The table below lists the electron affinity, minimum direct gap and ionisation energy of 6 films with (11-20) faces that contain germanium, all calculated with rSCAN in GPAW. The crystal structures had been relaxed beforehand with PBEsol.

| crystal | crystal structure | film | electron affinity (eV) | minimum direct gap (eV) | ionisation energy (eV) |
|---|---|---|---|---|---|
| GeTe(11-20) | R3m | 10.4 Å | 4.240 | 0.746 | 4.88 |
| BeGeAs2(11-20) | P3m1 | 9.5 Å | 4.752 | 0.846 | 5.36 |
| Ge3Sn(11-20) | P3m1 | 6.2 Å, H-capped | 3.167 | 2.237 | 5.20 |
| SiGe(11-20) | R-3m | 3.9 Å, H-capped | 2.832 | 2.380 | 5.21 |
| Si2Ge(11-20) | P3m1 | 3.9 Å, H-capped | 2.852 | 2.389 | 5.24 |
| Ge(11-20) | P6_3/mmc | 4.0 Å, H-capped | 2.629 | 3.335 | 5.65 |

Ge(11-20) stands out with the largest minimum direct gap, 3.335 eV, whereas the smallest value, 0.746 eV, is found for GeTe(11-20). As a rule, though not in every case, the crystals with a larger minimum direct gap are those with a smaller electron affinity. BeGeAs2(11-20) and GeTe(11-20) go against this tendency: with a minimum direct gap of 0.846 eV, BeGeAs2(11-20) exceeds GeTe(11-20) (0.746 eV) in this respect, yet its electron affinity, 4.752 eV, is larger than that of GeTe(11-20), 4.240 eV.